### Results for crystals of space group Cc: minimum direct gap and volume per atom

Below are the minimum direct gap and volume per atom of 15 crystals of space group Cc. All values were calculated with PBEsol using Quantum ESPRESSO 7.5.

| crystal | minimum direct gap (eV) | volume per atom (Å³) |
|---|---|---|
| Cd4SiS6 | 1.405 | 22.71 |
| BaB2S4 | 2.637 | 20.72 |
| Ga2PbO4 | 3.485 | 15.06 |
| LiAgCO3 | 2.426 | 11.06 |
| Ba2TiOF6 | 3.978 | 15.20 |
| Li2GeS3 | 2.509 | 19.95 |
| SiO2 | 5.621 | 15.35 |
| Al2S3 | 2.830 | 21.26 |
| BaSeS | 1.000 | 30.29 |
| NbCuO3 | 1.225 | 10.79 |
| PNO | 5.507 | 12.72 |
| GaAuO3 | 1.379 | 11.82 |
| ZnSiAsP | 1.025 | 19.93 |
| Au2GeS3 | 0.273 | 21.47 |
| SiS2 | 2.679 | 22.95 |

Of all entries, SiO2 has the largest minimum direct gap, at 5.621 eV, and Au2GeS3 the smallest, at 0.273 eV. Across the table, knowing the minimum direct gap of a crystal says little about its volume per atom.

Some of these crystals exist only on paper, and calculations like these cannot show whether all of them can be made.